**Maximum shift of a host atom, outward shift of the neighbours and maximum atomic spin moment computed for point defects in crystals that contain magnesium**

I calculated the maximum shift of a host atom, outward shift of the neighbours and maximum atomic spin moment of 13 point defects in crystals that contain magnesium with PBE, using the unnamed plane-wave code, and the values are collected in the table below.

```
crystal,crystal structure,defect,max. shift of a host atom (Å),mean outward shift of neighbours (Å),max. spin moment of an atom (μB)
MgNi3C,Pm-3m,"Ni-on-Mg antisite, cell of 35 atoms",0.11,-0.1,0.49
Li2MgMn3O8,R-3m,"Mn-on-Li antisite, cell of 28 atoms",0.08,0.0,3.67
PrMg2,cubic Laves,"Mg-on-Pr antisite, cell of 24 atoms",0.01,0.0,2.45
MgCoO2,Pmn2_1,"Co-on-Mg antisite, cell of 32 atoms",0.04,0.0,2.37
MgZnGe4O10,Amm2,"Zn-on-Ge antisite (site 2 of 2), cell of 48 atoms",0.31,0.1,0.31
Mg3Zn2O5,R-3m,"Mg vacancy (site 2 of 2), cell of 39 atoms",0.17,0.1,0.25
MgZn2O3,Cmc2_1,"Zn vacancy (site 1 of 2), cell of 23 atoms",0.21,0.2,0.37
MgAlInO4,R3m,"Al vacancy, cell of 27 atoms",0.38,0.2,0.51
Mg2SiGeO6,R3,"Mg-on-Si antisite, cell of 40 atoms",0.26,0.2,0.17
MgGa2O4,Imma,"Ga vacancy (4-fold site), cell of 27 atoms",0.22,0.2,0.54
MgZnSiGeO6,R3,"Ge vacancy, cell of 39 atoms",0.36,0.2,0.44
MgZnO2,Cm,"Mg vacancy (site 3 of 4), cell of 31 atoms",0.26,0.2,0.38
MgZn4CdO6,Cm,"Zn vacancy (site 3 of 4), cell of 35 atoms",0.40,0.3,0.27
```

I get the largest maximum shift of a host atom for the Zn vacancy in MgZn4CdO6 (0.40 Å) and the smallest maximum shift of a host atom for the Mg-on-Pr antisite in PrMg2 (0.01 Å). Where the maximum shift of a host atom is larger, the outward shift of the neighbours is mostly larger as well. An exception I noticed is the Zn-on-Ge antisite in MgZnGe4O10: its maximum shift of a host atom of 0.31 Å is above the 0.21 Å of the Zn vacancy in MgZn2O3, but its outward shift of the neighbours, 0.1 Å, is smaller than the 0.2 Å I get for the Zn vacancy in MgZn2O3. For the 6 crystals that contain zinc I get a mean maximum shift of a host atom of 0.29 Å, against 0.16 Å for all the others.